# Minimum direct gap and electron affinity of single layers

This entry lists 14 single layers together with their minimum direct gap and electron affinity, which I obtained from HSE06@PBE calculations in GPAW. The crystal structures were relaxed beforehand with PBEsol, not with the method used here.

\begin{tabular}{lrr}
\hline
crystal & minimum direct gap (eV) & electron affinity (eV) \\
\hline
B3P2N & 1.515 & 3.12 \\
HgBiSeS2 & 1.592 & 4.05 \\
PtSnSe4 & 1.863 & 4.45 \\
Sn3Se4S2 & 2.036 & 4.96 \\
InTe & 2.348 & 3.48 \\
HgPSe2S & 2.351 & 3.98 \\
WMoO4 & 2.562 & 4.91 \\
Zn2In2O5 & 2.942 & 6.49 \\
ZrIN & 3.032 & 3.82 \\
GeI2 & 3.225 & 3.32 \\
ZnSeO4 & 3.675 & 6.03 \\
GeO & 3.754 & 2.69 \\
ZnTeO4 & 4.139 & 5.79 \\
ZnWO4 & 5.669 & 3.40 \\
\hline
\end{tabular}

I see no clear relation between the electron affinity and the minimum direct gap in this table. For the 4 entries that contain zinc, the mean minimum direct gap comes to 4.106 eV, compared with 2.428 eV for all others. Of all entries, ZnWO4 comes out with the largest minimum direct gap (5.669 eV), while B3P2N has the smallest (1.515 eV).